Calculated distance to the site's neighbours and maximum gap near the Fermi level for point defects in crystals that contain silicon

The numbers below are calculated, not measured: distance to the site's neighbours and maximum gap near the Fermi level for 11 point defects in crystals that contain silicon, obtained with r2SCAN in the unnamed plane-wave code.

```
crystal	crystal structure	defect	mean distance to neighbours (Å)	max. gap near the Fermi level (eV)
Cu2HgSiTe4	I-42m	Cd-doped, cell of 32 atoms	2.82	0.21
Si3Ge	P-4m2	B-doped, cell of 32 atoms	2.07	0.40
Si	I4_1/amd	In-doped, +1% biaxial strain in the (001) plane, cell of 54 atoms	2.52	0.46
Ca3SiO	Imma	12.5% S	2.59	0.52
CdSiP2	I-42d	W-doped, cell of 32 atoms	2.36	0.63
ZnAg2SiO4	Pc	S-doped, cell of 32 atoms	2.15	0.67
SiGe5AsP5	–	10% S, sheet	2.33	1.51
SiGe5N8	I-4	S-doped, cell of 28 atoms	2.25	1.62
In2Si2O7	C2/m	12.5% Nb	1.86	3.28
Ba3SiO5	I4/mcm	Ti-doped, cell of 36 atoms	1.80	3.67
Y2Si2O7	C2/m	25% Sc	2.14	5.33
```

On the whole, maximum gap near the Fermi level and distance to the site's neighbours move in opposite directions here. Where the maximum gap near the Fermi level is larger, the distance to the site's neighbours is usually smaller. SiGe5AsP5 with 10% S and B-doped Si3Ge go against the trend. The maximum gap near the Fermi level is larger for SiGe5AsP5 with 10% S (1.51 eV versus 0.40 eV), but the distance to the site's neighbours of SiGe5AsP5 with 10% S (2.33 Å) is larger than that of B-doped Si3Ge (2.07 Å). The 5 crystals that contain oxygen have a mean maximum gap near the Fermi level of 2.69 eV, and the rest have a mean of 0.81 eV.